**Crystals of space group P-3m1 that contain silicon, with density and volume per atom**

Given below are density and volume per atom of 18 crystals of space group P-3m1 that contain silicon, as calculated with SCAN using VASP. The mean atomic mass is not a calculated result. It follows from the formula.

| crystal | density (g/cm³) | mean atomic mass (u) | volume per atom (Å³) |
|---|---|---|---|
| Pt3Si2 | 13.687 | 128 | 15.564 |
| Ir3Si2 | 15.401 | 127 | 13.646 |
| SrSi2Pb2 | 6.390 | 112 | 29.013 |
| Pd3Si2 | 8.500 | 75 | 14.668 |
| Ru3Si2 | 8.767 | 72 | 13.614 |
| Ni2PtSi6 | 6.363 | 53 | 13.946 |
| Ni2IrSi6 | 6.450 | 53 | 13.676 |
| Si3Sn | 3.601 | 51 | 23.396 |
| SiGe | 3.923 | 50 | 21.314 |
| Si5Sn | 3.280 | 43 | 21.862 |
| Ni2RuSi6 | 5.289 | 43 | 13.499 |
| YAl2Si2 | 3.325 | 40 | 19.878 |
| SrAl2Si2 | 2.914 | 40 | 22.538 |
| Si3Ge | 3.157 | 39 | 20.631 |
| CoNi2Si6 | 5.036 | 38 | 12.633 |
| Si5Ge | 2.886 | 36 | 20.432 |
| CaAl2Si2 | 2.381 | 30 | 20.949 |
| Si3C | 2.722 | 24 | 14.680 |

Where the mean atomic mass is higher, the density is usually higher as well. Compare Si5Sn (mean atomic mass 43 u, density 3.280 g/cm³) with CoNi2Si6 (mean atomic mass 38 u, density 5.036 g/cm³). Si5Sn has the higher mean atomic mass, yet the lower density. Although the atoms of Si5Sn are heavier than those of CoNi2Si6, Si5Sn is the less dense. The reason is the volume per atom: 21.862 Å³ against 12.633 Å³. Density being mass over volume per atom, the larger volume outweighs the heavier atoms. The tendency is also broken by Si3Sn and Ni2RuSi6. The mean atomic mass of Si3Sn is higher than that of Ni2RuSi6 (51 u compared with 43 u), yet Si3Sn shows a lower density (3.601 g/cm³ compared with 5.289 g/cm³). The density of Si3Sn is below that of Ni2RuSi6 in spite of heavier atoms. This follows from the larger volume per atom of Si3Sn, 23.396 Å³ against 13.499 Å³, since density equals mean atomic mass divided by volume per atom. At 15.401 g/cm³, the density of Ir3Si2 is the highest in the table. The lowest is that of CaAl2Si2, at 2.381 g/cm³.